Here are the density and band gap I calculated for 9 crystals of space group P-4m2, using r2SCAN as implemented in GPAW.

| crystal | density (g/cm³) | band gap (eV) |
|---|---|---|
| In3AgSb2Se2 | 5.63 | 0.00 |
| In4SbP2N | 5.53 | 0.00 |
| RbScCdN2 | 4.24 | 0.64 |
| Ga2BiAs | 6.48 | 0.00 |
| Hg2SeS | 7.58 | 0.00 |
| Ca3Hf3Sn2C2 | 7.34 | 0.00 |
| GaIn5As6 | 5.52 | 0.15 |
| SiSn2C | 5.42 | 0.00 |
| Li2Zn2SbP | 4.50 | 0.68 |

Of all the crystals in the table, Hg2SeS has the highest density, at 7.58 g/cm³, while RbScCdN2 has the lowest, at 4.24 g/cm³. The band gap tends to move opposite to the density, in the sense that crystals whose density is higher mostly have a smaller band gap. An example that does not follow the pattern is GaIn5As6, whose density of 5.52 g/cm³ exceeds the 5.42 g/cm³ of SiSn2C, while the band gap of GaIn5As6 (0.15 eV) is larger than that of SiSn2C (0.00 eV).